## Computed minimum direct gaps of crystals that contain silver

We calculated minimum direct gaps for 10 crystals that contain silver. The method was LDA, and the program was VASP. The geometries used here were relaxed with PBEsol first. The mean atomic mass comes directly from the formula, not from the calculations.

```
crystal     structure  mean atomic mass (u)  minimum direct gap (eV)
K2InAgCl6       Fm-3m                    51                    0.662
Rb2InAgCl6      Fm-3m                    61                    0.672
AgCl         I4_1/amd                    72                    2.025
ScAgO2            R3m                    46                    1.913
TaNbAg2O6         R-3                    59                    1.458
InAgO2           R-3m                    64                    1.017
Cs2InAgCl6      Fm-3m                    70                    0.692
AlAgSeS            Cc                    61                    1.332
LiAgCl2           R3m                    46                    2.075
LiAg3S2          Ibam                    66                    1.361
```

LiAgCl2 has the largest minimum direct gap in the table, at 2.075 eV. K2InAgCl6 has the smallest, at 0.662 eV. No clear pattern links the mean atomic mass to the minimum direct gap in this set.